**Single layers that contain sulfur: calculated density of states near the Fermi level and work function**

This table gathers calculated values of density of states near the Fermi level and work function for 6 single layers that contain sulfur. The calculations used PBE and were run in GPAW. The crystal structures were relaxed beforehand with LDA.

| crystal | DOS within 0.2 eV of the Fermi level (states/eV per atom) | work function (eV) |
|---|---|---|
| NbS2 | 0.84 | 6.0 |
| VPtSn2S8 | 0.26 | 5.9 |
| TiSnSe2S2 | 0.15 | 5.8 |
| TaNbSe2S2 | 0.52 | 4.9 |
| ReMoS4 | 0.48 | 4.5 |
| ReWS4 | 0.46 | 4.3 |

Across these crystals, the work function gives little guide to the density of states near the Fermi level.